Comparing crystals that contain oxygen by density, band gap and mean nearest-neighbour distance

Here we look at 9 crystals that contain oxygen. For each one, the table gives the density, band gap and mean nearest-neighbour distance as calculated with PBEsol using Quantum ESPRESSO 7.5.

| crystal | structure | density (g/cm³) | band gap (eV) | mean nearest-neighbour distance (Å) |
|---|---|---|---|---|
| Mn3NiO | P4/mmm | 7.4 | 0.000 | 2.032 |
| CsLaTiNbO6 | F-43m | 6.6 | 0.000 | 2.163 |
| Ba2SrNb3O9 | P-3m1 | 6.5 | 0.000 | 2.195 |
| SrCa2P2O8 | R-3m | 3.9 | 5.455 | 1.739 |
| Zr2SiGeO8 | Pmmm | 5.2 | 1.402 | 1.923 |
| BaSr2Ti3O9 | Cmmm | 5.5 | 1.810 | 2.112 |
| Ba3Nb2PbO9 | P6_3/mmc | 6.4 | 2.651 | 2.153 |
| Ba2SrTi3O9 | Cmm2 | 5.8 | 1.833 | 2.080 |
| BaZrNbPbO6 | P4_2/mmc | 7.5 | 0.000 | 2.201 |

As a general pattern, the density tends to be lower where the band gap is larger. Some crystals may not follow it. Not every pair follows it. Compare Ba3Nb2PbO9 and Zr2SiGeO8: the band gap of Ba3Nb2PbO9 is 2.651 eV, that of Zr2SiGeO8 is 1.402 eV, but for the density we find 6.4 g/cm³ for Ba3Nb2PbO9 and 5.2 g/cm³ for Zr2SiGeO8, so the density of Ba3Nb2PbO9 is higher.